# Crystals of four elements: elastic constant C33 and longitudinal speed of sound

I calculated the elastic constant C33 and longitudinal speed of sound of 14 crystals of four elements with SevenNet-l3i5. The program used was SevenNet 0.13.0. The results are collected in the table.

\begin{tabular}{lrrr}
\hline
crystal & structure & C33 (GPa) & longitudinal speed of sound (km/s) \\
\hline
ZrMo3CN3 & P3m1 & 633 & 7.723 \\
Sr3HfTi2O9 & P-3m1 & 274 & 7.034 \\
Ba3HfTi2O9 & P-3m1 & 293 & 6.536 \\
ZrHf2NbN4 & I-4m2 & 500 & 6.211 \\
NbAlWC & P-6m2 & 296 & 5.316 \\
ZnCdGe2O6 & R3 & 130 & 5.146 \\
MnFeNi3Pt3 & P4mm & 291 & 5.137 \\
LaAlPbO4 & I4mm & 176 & 5.094 \\
MnCoNi3Pt3 & P-4m2 & 260 & 4.828 \\
AlGa4As4N & I-4m2 & 99 & 4.560 \\
KLiTa2O6 & R3 & 40 & 4.013 \\
Cd2Hg2SeS3 & P3m1 & 77 & 3.369 \\
InTlSeS & R3m & 65 & 3.125 \\
HgGeSnO & R3m & 68 & 2.905 \\
\hline
\end{tabular}

The elastic constant C33 ranges from 40 GPa for KLiTa2O6 to 633 GPa for ZrMo3CN3. When the elastic constant C33 is higher, the longitudinal speed of sound is usually higher too. One exception can be seen when NbAlWC is compared with Sr3HfTi2O9. NbAlWC has the higher elastic constant C33, 296 GPa against 274 GPa. But its longitudinal speed of sound is lower, 5.316 km/s against 7.034 km/s. Of the crystals in the table, 3 contain nitrogen. Their mean elastic constant C33 is 411 GPa. The mean elastic constant C33 of all others is 179 GPa.